Point defects in crystals that contain titanium compared by substitution energy, gap between filled and empty levels, distance to the site's neighbours and change in volume per atom

This table covers 10 point defects in crystals that contain titanium. It shows substitution energy, gap between filled and empty levels, distance to the site's neighbours and change in volume per atom. Each value is a PBEsol result from VASP 6.6.1.

```
crystal     crystal structure                                                               defect  substitution energy (eV)  gap between filled and empty levels (eV)  mean distance to neighbours (Å)  change in volume (%)
ZrTi3O8                    Pm                                           Hf-doped, cell of 24 atoms                     −0.97                                     2.820                           2.0032                  2.60
TiZn2O4                P4_322                                           Zr-doped, cell of 28 atoms                     −0.52                                     2.415                           2.0870                  2.35
SrTiO3                 I4/mcm                                           Hf-doped, cell of 40 atoms                     −0.87                                     2.121                           2.0383                  2.06
ZrTi2Pb3O9                 Pm                                           Ba-doped, cell of 30 atoms                     −4.15                                     2.114                           2.7457                 −0.25
TiO2                     Pnma                                            N-doped, cell of 24 atoms                      5.28                                     0.433                           1.8800                  1.51
TiMnNi2O6                  R3                                           Pb-doped, cell of 40 atoms                      1.53                                     0.227                           2.3233                  4.64
MgTiBi2S6                  R3                                           Cd-doped, cell of 30 atoms                      0.51                                     0.000                           2.7132                 −2.06
TiSiO4                   P321                                            B-doped, cell of 36 atoms                      4.22                                     0.000                           1.4558                 −5.39
ZrTiPt2Si2             Pmn2_1                                           Ga-doped, cell of 24 atoms                      0.90                                     0.000                           2.6465                  0.70
HfTiO4                  I-4m2  Ga-doped, −1.6% biaxial strain in the (001) plane, cell of 30 atoms                      6.00                                     0.000                           1.9783                  0.08
```

Of all the crystals here, Pb-doped TiMnNi2O6 has the largest change in volume per atom. Its value is 4.64 %. The smallest change in volume per atom is that of B-doped TiSiO4, −5.39 %. In most cases, the gap between filled and empty levels is larger when the change in volume per atom is larger. This is a tendency, not a law. Not every crystal fits. Pb-doped TiMnNi2O6 has a larger change in volume per atom than Hf-doped SrTiO3 (4.64 % against 2.06 %), but a smaller gap between filled and empty levels (0.227 eV against 2.121 eV). Look also at Ga-doped ZrTiPt2Si2 and Ba-doped ZrTi2Pb3O9. With 0.70 %, Ga-doped ZrTiPt2Si2 has the larger change in volume per atom of the two, while Ba-doped ZrTi2Pb3O9 has −0.25 %. In gap between filled and empty levels, though, Ga-doped ZrTiPt2Si2 comes out smaller, with 0.000 eV against 2.114 eV for Ba-doped ZrTi2Pb3O9.

All defects here are neutral. Energies refer to atoms exchanged with the pure elements.